# Lattice parameter c and Poisson's ratio of crystals of space group C222

The following table collects calculated lattice parameter c and Poisson's ratio for 7 crystals of space group C222. We obtain them with PET-MAD-S 1.6+D3(BJ) in UPET 0.3.1.

| crystal | c (Å) | Poisson's ratio |
|---|---|---|
| Al6SbAs4P | 5.7061 | 0.26 |
| Cd10TeSe8S | 6.1131 | 0.37 |
| Cd6Te4SeS | 6.3312 | 0.36 |
| Mg6Te4SeS | 6.1949 | 0.34 |
| Hg6Te4SeS | 6.3771 | 0.38 |
| MgCdHgTe3 | 6.4827 | 0.37 |
| Al5InP6 | 5.5213 | 0.27 |

When we move to crystals whose lattice parameter c is larger, the Poisson's ratio mostly becomes higher too. Compare Cd6Te4SeS with Cd10TeSe8S: the lattice parameter c is 6.3312 Å for Cd6Te4SeS and 6.1131 Å for Cd10TeSe8S, while the Poisson's ratio is 0.36 and 0.37. So the crystal with the larger lattice parameter c here has the lower Poisson's ratio. Of all entries, Hg6Te4SeS has the highest Poisson's ratio, at 0.38, and Al6SbAs4P the lowest Poisson's ratio, at 0.26. Some of these crystals exist only on paper, and calculations like these cannot show whether all of them can be made.